## Crystals that contain lanthanum and their calculated formation energy, mean nearest-neighbour distance and minimum direct gap

The table below collects the formation energy, mean nearest-neighbour distance and minimum direct gap of 11 crystals that contain lanthanum, all of which were calculated at the PBE level with GPAW.

```
crystal              formation energy (eV/atom)  mean nearest-neighbour distance (Å)  minimum direct gap (eV)
Cs2LiLaBr6 (Fm-3m)                      -1.9653                                3.053                      3.8
LaYSc2O6 (R32)                          -3.4682                                2.132                      4.0
La2YAlO6 (P4/mmm)                       -3.0598                                2.128                      1.9
Ba2LaNbO6 (Fm-3m)                       -2.9839                                2.259                      3.1
Cs2LiLaCl6 (P4/mmm)                     -2.1509                                2.910                      3.5
BaLaInO4 (I4mm)                         -2.4374                                2.233                      3.4
SrLaInO4 (I4mm)                         -2.4634                                2.189                      3.6
LaLuMgO4 (I4mm)                         -3.0216                                2.064                      3.1
LaNbO4 (Cmmm)                           -2.9001                                2.059                      2.4
KLaTi2O6 (I-42m)                        -2.9853                                2.104                      1.9
LaAuO2 (R-3m)                           -2.1665                                2.144                      2.8
```

The largest mean nearest-neighbour distance in the set belongs to Cs2LiLaBr6 (3.053 Å), and the smallest to LaNbO4 (2.059 Å). In most of these crystals a higher formation energy is matched by a larger mean nearest-neighbour distance, although this holds as a tendency rather than a rule. One departure from the trend concerns LaNbO4 and LaYSc2O6. Although the formation energy of LaNbO4 is higher, at -2.9001 eV/atom compared with -3.4682 eV/atom, its mean nearest-neighbour distance is smaller, 2.059 Å against 2.132 Å. The comparison of LaAuO2 with Ba2LaNbO6 also breaks the pattern: with -2.1665 eV/atom against -2.9839 eV/atom, LaAuO2 has the higher formation energy of the two, while its mean nearest-neighbour distance (2.144 Å) is smaller than that of Ba2LaNbO6 (2.259 Å). These calculations leave open whether each of the crystals can be made, and several of them have so far existed only on paper.